All values in the table are calculated. They cover the surface energy and electron affinity of 13 films with (100) faces and come from PBEsol runs in CP2K.

```json
[
  {"crystal": "Sr2TiO4(100)", "crystal structure": "I4/mmm", "film": "9.7 Å", "surface energy (J/m²)": 1.090, "electron affinity (eV)": 2.189},
  {"crystal": "Al2GaInN4(100)", "crystal structure": "I-4", "film": "11.4 Å", "surface energy (J/m²)": 2.585, "electron affinity (eV)": 4.425},
  {"crystal": "GeO2(100)", "crystal structure": "rutile", "film": "4.4 Å", "surface energy (J/m²)": 0.971, "electron affinity (eV)": 6.134},
  {"crystal": "LiAlBr4(100)", "crystal structure": "Cmmm", "film": "16.8 Å", "surface energy (J/m²)": 0.449, "electron affinity (eV)": 5.684},
  {"crystal": "ZrTiO4(100)", "crystal structure": "I-4m2", "film": "5.8 Å", "surface energy (J/m²)": 0.802, "electron affinity (eV)": 4.011},
  {"crystal": "Sc2GeTe4(100)", "crystal structure": "I-4m2", "film": "14.6 Å", "surface energy (J/m²)": 0.340, "electron affinity (eV)": 4.448},
  {"crystal": "HfGeO4(100)", "crystal structure": "Cmmm", "film": "9.7 Å", "surface energy (J/m²)": 1.072, "electron affinity (eV)": 7.181},
  {"crystal": "Al5AsP4(100)", "crystal structure": "I-4", "film": "4.4 Å", "surface energy (J/m²)": 1.270, "electron affinity (eV)": 5.235},
  {"crystal": "HfTiO4(100)", "crystal structure": "C2/m", "film": "5.0 Å", "surface energy (J/m²)": 1.234, "electron affinity (eV)": 3.337},
  {"crystal": "Nb2O5(100)", "crystal structure": "C2/m", "film": "12.9 Å", "surface energy (J/m²)": 0.758, "electron affinity (eV)": 4.532},
  {"crystal": "Li3ICl2(100)", "crystal structure": "I4/mmm", "film": "3.9 Å", "surface energy (J/m²)": 0.181, "electron affinity (eV)": 2.078},
  {"crystal": "Ti2CoAuGe2(100)", "crystal structure": "Pmn2_1", "film": "3.8 Å", "surface energy (J/m²)": 1.615, "electron affinity (eV)": 4.567},
  {"crystal": "Mg4ZnO5(100)", "crystal structure": "C2/m", "film": "8.6 Å", "surface energy (J/m²)": 3.334, "electron affinity (eV)": 4.564}
]
```

We see no obvious link between electron affinity and surface energy in this set. Ti2CoAuGe2(100) and Mg4ZnO5(100) have nearly the same electron affinity (4.567 eV and 4.564 eV) but clearly different surface energies (1.615 J/m² and 3.334 J/m²). The highest surface energy belongs to Mg4ZnO5(100) (3.334 J/m²), the lowest surface energy to Li3ICl2(100) (0.181 J/m²).